All 12 sheets that contain molybdenum in the table were run through the unnamed code with PBE+D3(BJ) to obtain their ionisation energy and band gap.

| crystal | form | ionisation energy (eV) | band gap (eV) |
|---|---|---|---|
| CdMoTeO6 | single layer | 8.07 | 3.299 |
| WMoO4 | single layer | 6.51 | 1.164 |
| WMo2S6 | single layer | 5.84 | 1.709 |
| W2MoS6 | single layer | 5.77 | 1.829 |
| W4MoS10 | single layer | 5.73 | 1.851 |
| NbReMoS6 | single layer | 5.66 | 1.246 |
| MoSeS | single layer | 5.54 | 1.583 |
| MoS2 | 2 layers | 5.43 | 1.191 |
| WMoS4 | 3 layers | 5.23 | 1.011 |
| MoSe2 | 4 layers | 4.93 | 0.857 |
| WMoSe4 | 5 layers | 4.87 | 0.884 |
| Re2WMo2S10 | single layer | 4.65 | 0.302 |

Range of band gap: from 0.302 eV for Re2WMo2S10 up to 3.299 eV for CdMoTeO6. On the whole, band gap and ionisation energy rise together. Where the band gap is larger, the ionisation energy is mostly higher too. Compared with WMoO4, W4MoS10 has a larger band gap, 1.851 eV against 1.164 eV, and nevertheless a lower ionisation energy, 5.73 eV against 6.51 eV.